# Values of Fermi velocities in crystals that contain niobium

Here are 9 crystals that contain niobium with their Fermi velocities. The values were calculated with LDA (VWN), using FLEUR MaX-R8.1. For the crystal structures, a relaxation with another method, r2SCAN, was done first. Unlike the other columns, the mean atomic mass is simply worked out from the formula and is not a computed result.

| crystal | structure | mean atomic mass (u) | mean Fermi velocity (×10⁵ m/s) |
|---|---|---|---|
| NbN | wurtzite | 53 | 3.14 |
| YNbCoAu | Amm2 | 109 | 3.41 |
| NbS | P6_3/mmc | 62 | 3.61 |
| NbS | NiAs type | 62 | 5.07 |
| TiNbMo2 | F-43m | 83 | 5.18 |
| NbSi | Cmmm | 60 | 7.24 |
| NbW | Fd-3m | 138 | 7.57 |
| ZrNbCN | P4/mmm | 53 | 7.59 |
| TaNbCN | R3m | 75 | 7.71 |

In this table the mean atomic mass and the Fermi velocity show no clear relation to each other. The Fermi velocity is highest for TaNbCN (7.71 ×10⁵ m/s) and lowest for NbN (3.14 ×10⁵ m/s).

Keep in mind that calculations like these don't tell us whether all of these crystals can actually be made. Some of them exist only on paper.